# Table of formation energy and mean nearest-neighbour distance for crystals that contain titanium

For 8 crystals that contain titanium, I calculated the formation energy and mean nearest-neighbour distance with MACE-MPA-0 as implemented in MACE 0.3.16. The results are collected in the following table.

```
crystal,formation energy (eV/atom),mean nearest-neighbour distance (Å)
BaSrTi2O6 (Cm),-3.26,2.05
NaTi2BiO6 (R3),-2.58,1.98
HfTi5N6 (P-6m2),-1.72,2.13
Ti2CN (P4/mmm),-1.37,2.14
Ti3Ta3Al2C4 (P3m1),-0.75,2.26
Ti2SiGe (Pmmm),-0.49,2.61
TiAl (Pmmm),-0.20,2.81
Ti3Nb (Fm-3m),0.06,2.82
```

In general, the formation energy is higher where the mean nearest-neighbour distance is larger, though not in every case. For BaSrTi2O6 and NaTi2BiO6, the trend is reversed: BaSrTi2O6 has the larger mean nearest-neighbour distance of the two (2.05 Å and 1.98 Å), but the formation energy of BaSrTi2O6 (-3.26 eV/atom) is lower than that of NaTi2BiO6 (-2.58 eV/atom).